**Films that contain cobalt: work function and maximum atomic spin moment**

What follows is a table of 12 films that contain cobalt. For each, the work function and maximum atomic spin moment come from calculations with r2SCAN, carried out in the unnamed code. These calculations start from structures that had already been relaxed, using PBE rather than the method applied here.

\begin{tabular}{lrrrr}
\hline
crystal & crystal structure & film & work function (eV) & max. spin moment of an atom (μB) \\
\hline
Fe5Co(010) & Cmmm & 8.0 Å & 4.92 & 3.0 \\
CoCu(11-20) & WC type & 8.7 Å & 4.49 & 2.1 \\
Fe2Co5(100) & C2/m & 11.8 Å & 4.12 & 3.2 \\
Co2Ni(110) & – & 8 Å, Ni at the surface & 4.46 & 2.0 \\
CoNiPt(11-20) & P3m1 & 6.6 Å & 4.67 & 2.2 \\
Co2Pt3Ir(11-20) & – & 8 Å, Ir at the surface & 5.13 & 2.2 \\
Fe3Co(010) & – & 8 Å, Co at the surface & 4.89 & 3.0 \\
FeCo3B2(110) & Fmm2 & 3.6 Å & 4.30 & 2.9 \\
CoRh(10-10) & R-3m & 6.1 Å & 4.57 & 2.2 \\
Fe3CoB2(110) & Fmm2 & 5.4 Å & 4.08 & 2.9 \\
Hf2Fe3Co5(110) & – & 10 Å, Hf at the surface & 3.82 & 3.1 \\
FeCoPd2(110) & Pmmm & 6.6 Å & 4.73 & 3.4 \\
\hline
\end{tabular}

The work function ranges from 3.82 eV for Hf2Fe3Co5(110) up to 5.13 eV for Co2Pt3Ir(11-20). Knowing the work function of a crystal here tells us little about its maximum atomic spin moment.